Using CP2K, the mean nearest-neighbour distance and Fermi velocity were calculated at the PBEsol level for 12 crystals of space group I-4m2, and the values are summarised in the following table.

```
crystal  mean nearest-neighbour distance (Å)  mean Fermi velocity (×10⁵ m/s)
TiSi                                  2.4993                            4.03
TiGe                                  2.5600                            3.64
GaSi                                  2.5786                           11.73
TaGe                                  2.5978                            5.83
TlAgS2                                2.6054                            4.32
GaGe                                  2.6718                           11.34
NbAl2Ni                               2.6775                            2.90
TlAuSe2                               2.7027                            4.29
NbAl2Co                               2.7027                            2.61
NbAl2Pt                               2.7047                            3.28
TlAgSe2                               2.7334                            5.58
SiPb                                  2.8976                           12.13
```

The Fermi velocity gives no useful indication of the mean nearest-neighbour distance for the crystals listed here. The largest mean nearest-neighbour distance in the table is that of SiPb (2.8976 Å), and the smallest is that of TiSi (2.4993 Å).